## Maximum zone-centre phonon frequency without LO shift and formation energy of crystals of space group P4/mmm from calculation

Listed below are 17 crystals of space group P4/mmm, each with its maximum zone-centre phonon frequency without LO shift and formation energy as calculated with MACE-MPA-0 in MACE 0.3.16.

| crystal | max. phonon at Γ, no LO shift (cm⁻¹) | formation energy (eV/atom) |
|---|---|---|
| La2AlGaO6 | 649 | -3.12 |
| BaSrTa2O6 | 568 | -3.00 |
| SrZrTi2O6 | 764 | -2.93 |
| La2MgGeO6 | 705 | -2.89 |
| Ca2HfSnO6 | 805 | -2.82 |
| Ca2ZrPbO6 | 748 | -2.41 |
| MgSnBi2O6 | 783 | -1.56 |
| BaHf2PbS6 | 394 | -1.37 |
| IrRuSi2 | 396 | -0.49 |
| Ca6P2TeC | 359 | -0.38 |
| Zr4Cu3Ir | 172 | -0.31 |
| La2Al8Fe | 350 | -0.30 |
| TiTaCo2 | 208 | -0.24 |
| Fe4Co3Rh | 269 | -0.04 |
| Pt7Rh | 179 | 0.03 |
| Co7Cu | 243 | 0.05 |
| ZnNiRu2 | 207 | 0.20 |

Between Zr4Cu3Ir and Ca2HfSnO6 lies the full spread in maximum zone-centre phonon frequency without LO shift, from 172 cm⁻¹ to 805 cm⁻¹. Crystals with a higher maximum zone-centre phonon frequency without LO shift mostly have a lower formation energy. Against this tendency, MgSnBi2O6 has a higher maximum zone-centre phonon frequency without LO shift than BaSrTa2O6 (783 cm⁻¹ against 568 cm⁻¹) but a higher formation energy (-1.56 eV/atom against -3.00 eV/atom). The 7 crystals that contain oxygen have a mean maximum zone-centre phonon frequency without LO shift of 717 cm⁻¹, the others one of 278 cm⁻¹.

Calculations of this kind do not show whether all of these crystals can be made, and some of them exist only on paper.